Listed below are 7 crystals with the Heusler structure with their formation energy, lattice parameter a and density, as obtained from PW91 calculations in GPAW. The mean atomic mass listed in the table follows from the formula of each crystal rather than from the computed results.

| crystal | mean atomic mass (u) | formation energy (eV/atom) | a (Å) | density (g/cm³) |
|---|---|---|---|---|
| TiAlNi2 | 48.06 | -0.633 | 5.895 | 6.2 |
| ScZn2Ni | 58.60 | -0.326 | 6.183 | 6.6 |
| TiNbRu2 | 85.73 | -0.465 | 6.255 | 9.3 |
| Y2ZnCu | 76.68 | -0.315 | 7.050 | 5.8 |
| TiZn2Ni | 59.33 | -0.222 | 6.003 | 7.3 |
| NbAlRu2 | 80.51 | -0.648 | 6.184 | 9.0 |
| NbIrRu2 | 121.82 | 0.136 | 6.242 | 13.3 |

At the upper end of the range of lattice parameter a lies Y2ZnCu with 7.050 Å. At the lower end lies TiAlNi2 with 5.895 Å. For most crystals in the table, a larger lattice parameter a is accompanied by a higher mean atomic mass. Against this tendency, the mean atomic mass of Y2ZnCu (76.68 u) is lower than that of NbIrRu2 (121.82 u), even though the lattice parameter a of Y2ZnCu (7.050 Å) is larger than that of NbIrRu2 (6.242 Å).

With PW91, volumes usually come out slightly too large, so the densities are slightly too low.